You'll find 8 crystals of space group Fm-3m that contain oxygen listed below together with their band gap and lattice parameter a, each calculated with PBE using VASP.

| crystal | band gap (eV) | a (Å) |
|---|---|---|
| SrCaHf2O6 | 3.7 | 8.24 |
| Sr2CaWO6 | 2.8 | 8.35 |
| NaLaZr2O6 | 2.5 | 8.28 |
| Ba2TaAsO6 | 2.4 | 8.36 |
| Mg2ScTaO6 | 1.0 | 8.00 |
| ScZn2SbO6 | 0.0 | 7.98 |
| ScCd2SbO6 | 0.0 | 8.04 |
| ScHg2SbO6 | 0.0 | 8.10 |

Split the table into the 4 crystals that contain scandium and the rest, and the mean band gap is 0.2 eV in the first group and 2.9 eV in the second. Broadly, the larger the lattice parameter a, the larger the band gap, though the rule is not strict. Ba2TaAsO6 goes against this: its lattice parameter a is larger than that of SrCaHf2O6 (8.36 Å against 8.24 Å), yet its band gap is smaller (2.4 eV against 3.7 eV).